Films that contain indium: surface energy and mean nearest-neighbour distance

The values of surface energy and mean nearest-neighbour distance in the table come from PET-OMat-S calculations in UPET on 17 films that contain indium.

```json
[
  {"crystal": "NbInNi2(110)", "crystal structure": "P4/mmm", "film": "4.4 Å", "surface energy (J/m²)": 1.185, "mean nearest-neighbour distance (Å)": 2.50},
  {"crystal": "InN(10-10)", "crystal structure": "wurtzite", "film": "6.2 Å", "surface energy (J/m²)": 1.112, "mean nearest-neighbour distance (Å)": 2.09},
  {"crystal": "In2O3(0001)", "crystal structure": "R-3c", "film": "7.3 Å", "surface energy (J/m²)": 0.992, "mean nearest-neighbour distance (Å)": 2.09},
  {"crystal": "InBPN(11-20)", "crystal structure": "R3m", "film": "5.1 Å", "surface energy (J/m²)": 0.934, "mean nearest-neighbour distance (Å)": 1.75},
  {"crystal": "InNi(110)", "crystal structure": "CsCl type", "film": "8.8 Å", "surface energy (J/m²)": 0.859, "mean nearest-neighbour distance (Å)": 2.67},
  {"crystal": "Al2GaInP4(010)", "crystal structure": "Cm", "film": "9.8 Å", "surface energy (J/m²)": 0.754, "mean nearest-neighbour distance (Å)": 2.38},
  {"crystal": "Al2In3As4P(010)", "crystal structure": "Cm", "film": "6.3 Å", "surface energy (J/m²)": 0.588, "mean nearest-neighbour distance (Å)": 2.49},
  {"crystal": "Al2GaIn2P5(010)", "crystal structure": "Cm", "film": "4.0 Å", "surface energy (J/m²)": 0.573, "mean nearest-neighbour distance (Å)": 2.36},
  {"crystal": "Ca2InN(001)", "crystal structure": "Cmcm", "film": "12.5 Å", "surface energy (J/m²)": 0.532, "mean nearest-neighbour distance (Å)": 2.53},
  {"crystal": "GaInAsP(010)", "crystal structure": "Cm", "film": "4.1 Å", "surface energy (J/m²)": 0.439, "mean nearest-neighbour distance (Å)": 2.41},
  {"crystal": "Ga2In3Sb4As(11-20)", "crystal structure": "R3m", "film": "6.8 Å", "surface energy (J/m²)": 0.391, "mean nearest-neighbour distance (Å)": 2.70},
  {"crystal": "In3SbAs2(100)", "crystal structure": "I-4m2", "film": "4.4 Å", "surface energy (J/m²)": 0.339, "mean nearest-neighbour distance (Å)": 2.67},
  {"crystal": "In2SbP(11-20)", "crystal structure": "P3m1", "film": "8.9 Å", "surface energy (J/m²)": 0.303, "mean nearest-neighbour distance (Å)": 2.63},
  {"crystal": "InTl(11-20)", "crystal structure": "R-3m", "film": "8.7 Å", "surface energy (J/m²)": 0.287, "mean nearest-neighbour distance (Å)": 3.31},
  {"crystal": "NaIn2(10-11)", "crystal structure": "P6/mmm", "film": "11.1 Å", "surface energy (J/m²)": 0.281, "mean nearest-neighbour distance (Å)": 3.11},
  {"crystal": "InSe(110)", "crystal structure": "rock salt", "film": "10.5 Å", "surface energy (J/m²)": 0.179, "mean nearest-neighbour distance (Å)": 2.86},
  {"crystal": "Cs2NaInCl6(110)", "crystal structure": "Fm-3m", "film": "7.4 Å", "surface energy (J/m²)": 0.155, "mean nearest-neighbour distance (Å)": 2.77}
]
```

Crystals with a higher surface energy mostly have a smaller mean nearest-neighbour distance. One exception involves InNi(110) and GaInAsP(010). The surface energy of InNi(110) is higher (0.859 J/m² against 0.439 J/m²), but its mean nearest-neighbour distance is larger (2.67 Å against 2.41 Å).

Of all entries, NbInNi2(110) has the highest surface energy, at 1.185 J/m², and Cs2NaInCl6(110) has the lowest, at 0.155 J/m². Splitting the table, we find a mean surface energy of 0.859 J/m² for the 3 crystals that contain nitrogen and of 0.523 J/m² for all others.